The values in this table come from PBEsol+SOC calculations in GPAW 26.7.0 and cover the minimum direct gaps of 14 crystals that contain aluminium. The crystal structures come from a prior relaxation with r2SCAN. The mean atomic mass in the table follows from the formula and is not a calculated result.

```
crystal,structure,minimum direct gap (eV),mean atomic mass (u)
AlIn2SbP2,I-4m2,0.166,73.4
AlGaInAs3,Imm2,0.346,72.7
AlAuS2,I-42d,0.618,72.0
AlIn2AsP2,P3m1,0.450,65.6
AlIn2P3,P3m1,1.059,58.3
Al6GaAs6P,Cm,1.539,50.9
Al3GaAs2P2,Pm,1.285,45.3
AlAgSiS4,I-4,3.000,41.6
GaAlN2,P3m1,2.913,31.2
NaAlS2,I-42d,3.531,28.5
Sc3AlN4,Cmmm,0.194,27.2
ScAl2GaO6,P-3m1,3.397,26.5
LiAlS2,I-42d,3.413,24.5
AlN,rock salt,5.751,20.5
```

Crystals with a higher mean atomic mass mostly have a smaller minimum direct gap. Counter to this tendency, the minimum direct gap of Al6GaAs6P (1.539 eV) is larger than that of Sc3AlN4 (0.194 eV), even though the mean atomic mass of Al6GaAs6P is higher (50.9 u vs 27.2 u). The largest minimum direct gap belongs to AlN (5.751 eV), the smallest to AlIn2SbP2 (0.166 eV). The 4 crystals that contain indium have a mean minimum direct gap of 0.505 eV, the others a mean of 2.564 eV.